Calculations with rSCAN in VASP gave the minimum direct gaps shown here. The table contains 12 crystals of space group R-3m. The crystal structures had been relaxed with PBE before these calculations. The mean atomic mass is not a result of the calculations. It follows from the formula.

\begin{tabular}{lrr}
\hline
crystal & minimum direct gap (eV) & mean atomic mass (u) \\
\hline
GeSn5N8 & 0.4 & 55.59 \\
AlIn4N5 & 0.8 & 55.63 \\
BaNb2Bi2O11 & 1.1 & 57.32 \\
CsPt2Se3 & 1.2 & 126.66 \\
Si4Ge & 1.5 & 36.99 \\
AlIn3Cd2O8 & 1.5 & 51.73 \\
Sc4AlN5 & 1.7 & 27.68 \\
Si5GeN8 & 2.9 & 23.22 \\
Mg4Zn3O7 & 3.3 & 28.95 \\
NaLaO2 & 4.9 & 48.47 \\
NaYO2 & 5.0 & 35.97 \\
NaScO2 & 5.2 & 24.99 \\
\hline
\end{tabular}

NaScO2 has the largest minimum direct gap, with 5.2 eV. GeSn5N8 has the smallest, with 0.4 eV. The minimum direct gap and the mean atomic mass tend to move in opposite directions. Where the minimum direct gap is larger, the mean atomic mass is mostly lower. CsPt2Se3 and GeSn5N8 form an exception. The minimum direct gap of CsPt2Se3 is 1.2 eV, against 0.4 eV for GeSn5N8. The mean atomic mass of CsPt2Se3 is 126.66 u, which is higher than the 55.59 u of GeSn5N8. Consider the series NaScO2 5.2 eV, NaYO2 5.0 eV, NaLaO2 4.9 eV. One element moves down its group, and the minimum direct gap falls at every step.